**Tabulated band gaps of crystals that contain oxygen**

Calculations with HSE06@PBE in GPAW 26.7.0 provided the band gaps of 12 crystals that contain oxygen, which are listed in the table below. The crystal structures used in these calculations had previously been relaxed with r2SCAN+D3(BJ). The mean atomic mass follows from the chemical formula, so it does not depend on the calculations.

```
crystal           mean atomic mass (u)  band gap (eV)
H2O (C222_1)                         6           6.96
H2O (P4_2nm)                         6           7.66
HO (P4_12_12)                        9           6.78
P2O3 (Fd-3m)                        22           5.45
As2O3 (Fd-3m)                       40           5.37
ZnSnO2 (P4/nmm)                     54           1.84
ZnSn3O4 (Pmm2)                      61           0.84
Sb2S2O (C2/m)                       65           1.90
Bi2SeO5 (Aem2)                      72           4.08
AgBiCl2O (Cmcm)                     81           2.69
Ag2Bi2SO3 (Imm2)                    89           0.83
HgO (P3_221)                       108           2.15
```

The table shows a tendency for the mean atomic mass to be lower in crystals whose band gap is larger. One counterexample is Bi2SeO5, whose band gap of 4.08 eV is larger than that of ZnSnO2 (1.84 eV). Its mean atomic mass of 72 u is nevertheless higher than the 54 u found for ZnSnO2. The band gap ranges from 0.83 eV for Ag2Bi2SO3 to 7.66 eV for H2O (P4_2nm). Averaged over the 3 crystals that contain hydrogen, the band gap is 7.13 eV. For the remaining crystals the mean is 2.79 eV.